## Calculated formation energy and Fermi velocity of crystals that contain silicon

The table lists the formation energy and Fermi velocity of 6 crystals that contain silicon. All values were calculated with r2SCAN in VASP 6.6.1.

```
crystal	formation energy (eV/atom)	mean Fermi velocity (×10⁵ m/s)
SiSn (I-4m2)	0.47	12.87
PtSi (rock salt)	-0.30	10.08
ZnSiN2 (P-6m2)	-0.09	5.16
TiTaSi2 (R-3m)	-0.28	4.40
HfMoSiC (R3m)	-0.42	3.62
RuSi (NiAs type)	-0.40	2.37
```

The Fermi velocity and the formation energy tend to rise together. A higher Fermi velocity usually goes with a higher formation energy. PtSi and ZnSiN2 go against this trend. PtSi has the higher Fermi velocity of the two, 10.08 ×10⁵ m/s against 5.16 ×10⁵ m/s. Yet its formation energy is lower: -0.30 eV/atom against -0.09 eV/atom. SiSn has the highest formation energy in the table, 0.47 eV/atom. HfMoSiC has the lowest, -0.42 eV/atom.